Calculated minimum direct gaps of crystals with the rock-salt structure

Calculations with AM05 in Elk 10.4.9 gave the minimum direct gaps shown here. The set covers 8 crystals with the rock-salt structure. Geometry relaxation was done separately, using PBE. The column of mean atomic mass needs no calculation. The formula fixes it.

| crystal | mean atomic mass (u) | minimum direct gap (eV) |
|---|---|---|
| LiF | 12.97 | 8.9 |
| NaF | 20.99 | 6.2 |
| LiH | 3.97 | 2.7 |
| PbSe | 143.09 | 0.4 |
| RbCl | 60.46 | 4.9 |
| NaBr | 51.45 | 4.1 |
| RbBr | 82.69 | 4.3 |
| KH | 20.05 | 3.4 |

The minimum direct gap is largest for LiF and smallest for PbSe. The two values are 8.9 eV and 0.4 eV. Plotted against the minimum direct gap, the mean atomic mass shows no clear pattern.